## Calculated gap between filled and empty levels, maximum shift of a host atom and defect formation energy for hafnium vacancies in crystals that contain selenium

The gap between filled and empty levels, maximum shift of a host atom and defect formation energy below were calculated for 8 hafnium vacancies in crystals that contain selenium with r2SCAN+D3(BJ), using VASP.

| crystal | crystal structure | defect | gap between filled and empty levels (eV) | max. shift of a host atom (Å) | defect formation energy (eV) |
|---|---|---|---|---|---|
| HfPtSe2S2 | Pm | Hf vacancy, cell of 23 atoms | 0.00 | 0.328 | 8.194 |
| Hf4TeSe7 | Pm | Hf vacancy (site 4 of 4), cell of 23 atoms | 0.00 | 0.771 | 7.110 |
| HfPtSnSe6 | P3m1 | Hf vacancy, cell of 35 atoms | 0.00 | 0.225 | 7.522 |
| HfSeS | P3m1 | Hf vacancy (site 5 of 5), cell of 44 atoms | 0.65 | 0.871 | 7.899 |
| ZrHf2Se3S3 | P3m1 | Hf vacancy (site 2 of 2), cell of 35 atoms | 0.75 | 1.114 | 7.059 |
| Hf2Se3S | P3m1 | Hf vacancy (next to 3 S and 3 Se), cell of 23 atoms | 0.87 | 1.166 | 7.120 |
| HfSe2 | CdI2 type | Hf vacancy, cell of 26 atoms | 0.88 | 1.030 | 7.233 |
| ZrHf3SeS7 | Cm | Hf vacancy (site 3 of 3), cell of 23 atoms | 1.07 | 0.913 | 7.639 |

At 1.166 Å, the maximum shift of a host atom of the Hf vacancy in Hf2Se3S is the largest in the table. At 0.225 Å, that of the Hf vacancy in HfPtSnSe6 is the smallest. A larger gap between filled and empty levels tends to go with a larger maximum shift of a host atom. The Hf vacancy in ZrHf3SeS7 goes against this: its gap between filled and empty levels is larger than that of the Hf vacancy in ZrHf2Se3S3 (1.07 eV against 0.75 eV), yet its maximum shift of a host atom is smaller (0.913 Å against 1.114 Å).

Defect energies are for neutral defects, with atoms exchanged with the pure elements.